### Computed density, elastic constant C11 and volume per atom across crystals of four elements

This table covers 15 crystals of four elements. Their density, elastic constant C11 and volume per atom come from SevenNet-l3i5 calculations run in SevenNet 0.13.0.

| crystal | structure | density (g/cm³) | C11 (GPa) | volume per atom (Å³) |
|---|---|---|---|---|
| La6ZnAlC2 | P4/mmm | 5.6 | 101 | 28.285 |
| ZnPbSb4O12 | P-31m | 6.4 | 219 | 13.704 |
| NbAl5CuW | P4/mmm | 6.5 | 165 | 15.105 |
| Mg2ZrTiO6 | P4/mmm | 3.7 | 261 | 12.704 |
| GePbSeS | P4/mmm | 6.4 | 98 | 25.455 |
| Sr2NiReO6 | Fm-3m | 6.8 | 133 | 12.619 |
| GaFe2Ag4Si | R-3m | 8.2 | 143 | 16.317 |
| Ba3HfTi2O9 | P-3m1 | 6.7 | 290 | 13.682 |
| AlNiWMo | F-43m | 10.6 | 172 | 14.376 |
| Li2LuInO4 | I-4m2 | 6.6 | 196 | 11.597 |
| ZrHf2NbN4 | I-4m2 | 10.6 | 483 | 11.662 |
| ZnIn2GeO6 | R-3 | 6.6 | 259 | 11.639 |
| Fe3NiPtIr | P4mm | 12.8 | 194 | 13.262 |
| Ta3Co3SiGe2 | P-62m | 11.8 | 268 | 13.961 |
| NaBiTeO | P4/nmm | 6.8 | 87 | 22.893 |

- The highest elastic constant C11 in the table belongs to ZrHf2NbN4, at 483 GPa, and the lowest to NaBiTeO, at 87 GPa.
- Where the elastic constant C11 is higher, the volume per atom is usually smaller.
- Ba3HfTi2O9 and Li2LuInO4 run against this tendency: Ba3HfTi2O9 has the higher elastic constant C11 (290 GPa against 196 GPa), yet its volume per atom is larger, 13.682 Å³ against 11.597 Å³.